## Table of mean nearest-neighbour distance, minimum optical phonon frequency and density for crystals of space group R-3m

These are calculated values, not measured ones: mean nearest-neighbour distance, minimum optical phonon frequency and density for 9 crystals of space group R-3m, computed with PBE using VASP.

\begin{tabular}{lrrr}
\hline
crystal & mean nearest-neighbour distance (Å) & min. optical phonon at Γ (cm⁻¹) & density (g/cm³) \\
\hline
MgNiO2 & 2.11 & 220.7 & 5.1 \\
ScVC2 & 2.15 & 193.2 & 4.7 \\
Nb2CN & 2.21 & 163.2 & 7.9 \\
InCuO2 & 1.94 & 122.0 & 6.1 \\
YSc4N5 & 2.29 & 110.6 & 4.6 \\
RbLaS2 & 3.04 & 63.6 & 3.9 \\
InAgS2 & 2.70 & 55.9 & 5.9 \\
K3Au3Sb2 & 3.07 & 27.7 & 6.2 \\
GeSnTe2 & 3.07 & -62.5 & 6.2 \\
\hline
\end{tabular}

The minimum optical phonon frequency and the mean nearest-neighbour distance tend to move in opposite directions in this table. ScVC2 and InCuO2 go against this: the minimum optical phonon frequency of ScVC2 is higher (193.2 cm⁻¹ against 122.0 cm⁻¹), yet its mean nearest-neighbour distance is larger (2.15 Å against 1.94 Å). Read the negative values in the phonon table as imaginary frequencies. An imaginary frequency tells you the structure is not stable in this form.